# Mean nearest-neighbour distance and work function of films with (110) faces that contain silicon

The numbers below are calculated, not measured. They give mean nearest-neighbour distance and work function for 10 films with (110) faces that contain silicon, from PBEsol runs in GPAW 26.7.0.

| crystal | crystal structure | film | mean nearest-neighbour distance (Å) | work function (eV) |
|---|---|---|---|---|
| NiRu2Si2Ge(110) | P4/mmm | 6.3 Å | 2.4476 | 4.9 |
| Pt2SiGe(110) | P4mm | 9.8 Å | 2.4607 | 4.9 |
| CrCo2Si(110) | Heusler | 7.9 Å | 2.3341 | 4.9 |
| Si2GeC(110) | I-42d | 5.3 Å | 1.9822 | 4.7 |
| WSi2(110) | I4/mmm | 11.3 Å | 2.5375 | 4.4 |
| MoSiGe(110) | I4mm | 11.5 Å | 2.5669 | 4.3 |
| TiNbSi4(110) | F222 | 8.3 Å | 2.5168 | 4.2 |
| Si2Sn(110) | I4/mmm | 7.1 Å | 2.6201 | 3.9 |
| NbWSi4(110) | – | 9 Å, Nb at the surface | 2.5784 | 3.8 |
| SrSi2(110) | I4_1/amd | 7.8 Å | 2.5926 | 3.4 |

Si2Sn(110) has the largest mean nearest-neighbour distance, at 2.6201 Å. Si2GeC(110) has the smallest, at 1.9822 Å. If you sort by mean nearest-neighbour distance, the work function mostly drops as you go. A larger mean nearest-neighbour distance tends to mean a smaller work function. Compare NiRu2Si2Ge(110) with Si2GeC(110). NiRu2Si2Ge(110) has a larger mean nearest-neighbour distance (2.4476 Å against 1.9822 Å). Its work function, though, is larger: 4.9 eV against 4.7 eV.